The table lists the mean nearest-neighbour distance and Young's modulus of 7 crystals of space group Fmm2, calculated with PET-MAD-S 1.6 in UPET.

```
crystal     mean nearest-neighbour distance (Å)  Young's modulus (GPa)
TaNb7N8                                   2.227                  481.9
Ta2W2Mo                                   2.744                  216.6
TaWMoSi6                                  2.605                  369.6
ZrHfTa2Si2                                2.661                  229.1
VWMoSi6                                   2.559                  394.8
NbWMoSi6                                  2.608                  366.8
Ta4CN3                                    2.222                  496.8
```

Of all entries, Ta4CN3 reaches the highest Young's modulus (496.8 GPa) and Ta2W2Mo the lowest (216.6 GPa). Sorted by the mean nearest-neighbour distance, the crystals stand in exactly the reverse order of their Young's modulus. Replacing one element by the next heavier one in its group does not shift the Young's modulus steadily: VWMoSi6 394.8 GPa, NbWMoSi6 366.8 GPa, TaWMoSi6 369.6 GPa.